The table below lists the mean nearest-neighbour distance, band gap and effective electron mass of 7 crystals that contain lanthanum, calculated with r2SCAN in VASP 6.6.1. Unlike the other columns, the mean atomic mass is derived from the formula alone and not from the calculations.

```
crystal	structure	mean nearest-neighbour distance (Å)	mean atomic mass (u)	band gap (eV)	electron mass (mₑ)
LaAuS2	Pnnm	2.465	100	1.932	0.389
LaSc2AlO6	P-3m1	2.097	35	3.547	0.862
LaTiAlGeO6	F-43m	2.047	38	2.935	0.444
LaLuSe3	Pnma	2.811	110	2.240	1.098
LaSc2SbO6	R32	2.131	45	1.343	0.472
La2MgO4	I4/mmm	2.132	52	2.875	0.559
La3Au3As4	I-43d	2.823	131	0.782	0.196
```

The crystals LaSc2AlO6 and La3Au3As4 mark the two ends of the range in band gap, with 3.547 eV and 0.782 eV, respectively. Ordering the crystals by band gap shows that the mean atomic mass mostly runs the other way. Those with a larger band gap usually have a lower mean atomic mass.

The trend does not hold for all pairs. The band gap of LaLuSe3 is larger than that of LaSc2SbO6 (2.240 eV against 1.343 eV), but its mean atomic mass is higher (110 u against 45 u). For the rest of the table the mean band gap is 1.651 eV, whereas for the 4 crystals that contain oxygen it is 2.675 eV.